# Density, transverse speed of sound and elastic constant C44 of crystals that contain oxygen

Here we list density, transverse speed of sound and elastic constant C44 for 10 crystals that contain oxygen. The calculations used PET-OMat-S and were run in UPET 0.3.1.

| crystal | structure | density (g/cm³) | transverse speed of sound (km/s) | C44 (GPa) |
|---|---|---|---|---|
| CoPO4 | P3_121 | 3.00 | 2.32 | 21.4 |
| AlInCdO4 | R3m | 5.94 | 2.70 | 34.5 |
| CdAl2O4 | spinel | 5.02 | 3.80 | 101.7 |
| Mg2TiO4 | spinel | 3.51 | 4.52 | 81.8 |
| Y3TiO6 | P-62m | 3.95 | 2.78 | 23.1 |
| NaNbO3 | R3c | 4.32 | 3.18 | 32.7 |
| Hf2TiSiO8 | I-4m2 | 6.66 | 3.39 | 57.2 |
| CsYSn2O6 | P4/mmm | 6.56 | 3.52 | 74.2 |
| Ca2TiVO6 | P4/mmm | 3.94 | 3.95 | 84.0 |
| LaScAl2O6 | P-3m1 | 4.58 | 3.84 | 114.5 |

In most cases, the elastic constant C44 is higher where the transverse speed of sound is higher. This is a tendency, not a rule. Compare Mg2TiO4 and CdAl2O4. Mg2TiO4 has the higher transverse speed of sound, 4.52 km/s against 3.80 km/s. But its elastic constant C44 is lower, 81.8 GPa against 101.7 GPa. Among these crystals, the elastic constant C44 of LaScAl2O6 is highest, at 114.5 GPa. The elastic constant C44 of CoPO4 is lowest, at 21.4 GPa.